# Table of transverse speed of sound and volume per atom for crystals of space group Cm that contain nitrogen

The table lists the transverse speed of sound and volume per atom of 10 crystals of space group Cm that contain nitrogen, all calculated with SevenNet-l3i5 in SevenNet.

```
crystal    transverse speed of sound (km/s)  volume per atom (Å³)
YScGaN3                                 3.1                 14.37
ZrHf6TiN8                               3.3                 11.58
YScGa4N6                                3.3                 13.12
ZrHfN2                                  3.4                 11.97
Ga6PN5                                  3.5                 12.86
Sc4AlGaN6                               3.8                 12.70
AlGa4InN6                               3.9                 12.18
Zr2HfTiN4                               3.9                 11.56
Ta3Nb4VN8                               4.0                 10.84
AlGa5N6                                 4.2                 11.56
```

The transverse speed of sound is highest for AlGa5N6 and lowest for YScGaN3: 4.2 km/s against 3.1 km/s. Crystals with a larger volume per atom mostly have a lower transverse speed of sound.

Compare Sc4AlGaN6 and ZrHf6TiN8. The volume per atom of Sc4AlGaN6 is larger, 12.70 Å³ against 11.58 Å³, but its transverse speed of sound is higher: 3.8 km/s against 3.3 km/s. With a volume per atom of 11.58 Å³ for ZrHf6TiN8 and 11.56 Å³ for AlGa5N6, the two are close. Their transverse speed of sound is not: 3.3 km/s and 4.2 km/s. Splitting the table, we find a mean transverse speed of sound of 4.0 km/s among the 3 crystals that contain aluminium and 3.5 km/s among the remaining ones.